### Films with (110) faces: band gap and electron affinity

Calculated band gap and electron affinity of 10 films with (110) faces are given below. Method: r2SCAN. Program: VASP.

| crystal | crystal structure | film | band gap (eV) | electron affinity (eV) |
|---|---|---|---|---|
| Rb2Se(110) | antifluorite | 5.7 Å | 2.047 | 1.19 |
| Ba2YNbO6(110) | Fm-3m | 9.0 Å | 2.722 | 2.78 |
| MgSe(110) | zinc blende | 16.8 Å | 3.352 | 3.15 |
| CdZnS2(110) | I-42d | 4.0 Å | 2.825 | 3.50 |
| CuBr(110) | zinc blende | 8.1 Å | 1.725 | 3.52 |
| BN(110) | zinc blende | 7.7 Å | 3.047 | 3.76 |
| InSb(110) | zinc blende | 13.9 Å | 0.788 | 3.95 |
| GaSb(110) | zinc blende | 8.8 Å | 0.751 | 3.99 |
| AgGaS2(110) | I-42d | 14.0 Å | 2.000 | 4.20 |
| GaAs(110) | zinc blende | 6.0 Å | 0.517 | 4.74 |

MgSe(110) has the largest band gap in the table (3.352 eV), GaAs(110) the smallest (0.517 eV). The table shows a tendency toward a smaller band gap in crystals with a larger electron affinity. The tendency does not hold for BN(110) and Rb2Se(110). Although the electron affinity of BN(110) (3.76 eV) is larger than that of Rb2Se(110) (1.19 eV), its band gap (3.047 eV) is larger than that of Rb2Se(110) (2.047 eV). Mean band gap: 1.089 eV for the 3 crystals that contain gallium, 2.358 eV for the rest.